For 6 point defects in crystals that contain titanium, the table gives the pair interaction energy and density of states near the Fermi level, all calculated in the unnamed plane-wave code at the PBEsol level.

| crystal | crystal structure | defect | pair interaction energy, negative for attraction (eV) | DOS within 0.4 eV of the Fermi level (states/eV per atom) |
|---|---|---|---|---|
| Ti | P6/mmm | middle pair of Sn dopants, cell of 36 atoms | 0.00 | 1.1 |
| TiCo | CsCl type | close pair of Fe dopants, cell of 32 atoms | 0.01 | 1.0 |
| ZrTi4N5 | C2/m | far pair of Mo dopants, cell of 30 atoms | 0.00 | 0.4 |
| TiAl | P4/mmm | middle pair of Ge dopants, cell of 32 atoms | 0.05 | 0.8 |
| Ti3Se4 | P6_3/m | far pair of Mo dopants, cell of 28 atoms | -0.10 | 0.5 |
| TiAl2 | I4_1/amd | close pair of Ge dopants, cell of 24 atoms | 0.20 | 0.5 |

The pair interaction energy doesn't follow the density of states near the Fermi level in any obvious pattern across this table. Among these, TiAl2 (close pair of Ge dopants) has the highest pair interaction energy (0.20 eV) and Ti3Se4 (far pair of Mo dopants) has the lowest pair interaction energy (-0.10 eV).